Included here are 9 single layers, each with its minimum direct gap and effective hole mass. The calculations were carried out in VASP 6.6.1 at the optB86b-vdW level. Geometry relaxation was done separately with PBE, and the resulting structures were used as they stood.

| crystal | minimum direct gap (eV) | hole mass (mₑ) |
|---|---|---|
| HfTiS4 | 0.5 | 0.2 |
| ZrHfS4 | 1.2 | 0.3 |
| InSbSe3 | 1.2 | 0.4 |
| ScSbSe3 | 1.4 | 0.4 |
| GaSbSe3 | 1.1 | 0.4 |
| SiPS3 | 1.7 | 0.7 |
| BiSbSe3 | 1.1 | 0.9 |
| SnPS3 | 1.7 | 3.2 |
| PbPS3 | 2.1 | 4.9 |

Across the set, effective hole mass ranges from 0.2 mₑ for HfTiS4 to 4.9 mₑ for PbPS3. On the whole, effective hole mass and minimum direct gap rise together: where the effective hole mass is larger, the minimum direct gap tends to be larger as well.

The trend does not hold for BiSbSe3 and ScSbSe3. Although BiSbSe3 has the larger effective hole mass of the two (0.9 mₑ versus 0.4 mₑ), its minimum direct gap of 1.1 eV is smaller than that of ScSbSe3 (1.4 eV). A further case is GaSbSe3, whose effective hole mass (0.4 mₑ) is larger than that of ZrHfS4 (0.3 mₑ) but whose minimum direct gap (1.1 eV) is smaller than that of ZrHfS4 (1.2 eV). Averaged over the 3 entries that contain phosphorus, the effective hole mass is 2.9 mₑ, compared with 0.4 mₑ for the rest.